The table lists the minimum direct gap and ionisation energy of 12 films with (11-20) faces. We calculate all values with LDA in GPAW. The calculations use crystal structures that we relax beforehand with r2SCAN.

| crystal | crystal structure | film | minimum direct gap (eV) | ionisation energy (eV) |
|---|---|---|---|---|
| RbAsF6(11-20) | R-3 | 7.6 Å | 5.422 | 9.452 |
| AlBN2(11-20) | P3m1 | 7.1 Å | 2.553 | 5.266 |
| Al2AsP(11-20) | R3m | 3.9 Å | 2.197 | 6.053 |
| AlGa4As5(11-20) | R3m | 4.0 Å | 1.892 | 5.413 |
| GeSnSeS(11-20) | R3m | 4.0 Å | 1.507 | 5.024 |
| BeCdHgSe3(11-20) | P3m1 | 6.1 Å | 1.411 | 5.899 |
| MgBe2As2(11-20) | P-3m1 | 11.3 Å | 0.969 | 4.883 |
| CdSiTeC(11-20) | R3m | 7.8 Å | 0.687 | 5.341 |
| GaInP2(11-20) | R3m | 6.0 Å | 0.669 | 5.541 |
| AlIn2Sb3(11-20) | P3m1 | 6.8 Å | 0.537 | 4.834 |
| AlGaSbAs(11-20) | R3m | 6.3 Å | 0.294 | 5.061 |
| Si(11-20) | R-3 | 16.4 Å, H-capped | 0.263 | 4.465 |

The ionisation energy and the minimum direct gap mostly rise together: a higher ionisation energy usually comes with a larger minimum direct gap. BeCdHgSe3(11-20) does not follow this trend. Its ionisation energy is higher than that of AlBN2(11-20) (5.899 eV against 5.266 eV), but its minimum direct gap is smaller (1.411 eV against 2.553 eV). RbAsF6(11-20) has the largest minimum direct gap in the table (5.422 eV), and Si(11-20) has the smallest minimum direct gap (0.263 eV).